For 8 crystals of three elements, the maximum zone-centre phonon frequency without LO shift, formation energy, Young's modulus and minimum optical phonon frequency were calculated with SevenNet-l3i5 using SevenNet, and the results are collected below.

| crystal | structure | max. phonon at Γ, no LO shift (cm⁻¹) | formation energy (eV/atom) | Young's modulus (GPa) | min. optical phonon at Γ (cm⁻¹) |
|---|---|---|---|---|---|
| FeCoSn2 | P6/mmm | 236.16 | -0.1036 | 105 | 44.92 |
| NiIrGe2 | Pmn2_1 | 253.98 | -0.3532 | 107 | 77.51 |
| TiAlAs2 | P-4m2 | 279.08 | -0.3985 | 37 | 61.49 |
| YGaTl | P-62m | 158.09 | -0.4093 | 33 | 34.58 |
| Al2CoAg | P4/mmm | 341.83 | -0.4220 | 92 | 55.59 |
| Mg3AsP | Pmm2 | 313.47 | -0.5778 | 79 | 105.05 |
| TaNbN2 | P4/mmm | 495.30 | -0.8872 | 91 | -170.33 |
| HfGeO4 | I-4m2 | 698.73 | -2.4767 | 150 | 126.27 |

Values of formation energy range from -2.4767 eV/atom for HfGeO4 to -0.1036 eV/atom for FeCoSn2. Crystals with a higher maximum zone-centre phonon frequency without LO shift tend to have a lower formation energy. Exceptions exist. One is NiIrGe2, whose maximum zone-centre phonon frequency without LO shift of 253.98 cm⁻¹ is higher than the 158.09 cm⁻¹ of YGaTl, while its formation energy of -0.3532 eV/atom is higher than the -0.4093 eV/atom of YGaTl.

The table reports phonon frequencies. Negative values correspond to imaginary frequencies and indicate that the structure cannot remain stable in this form.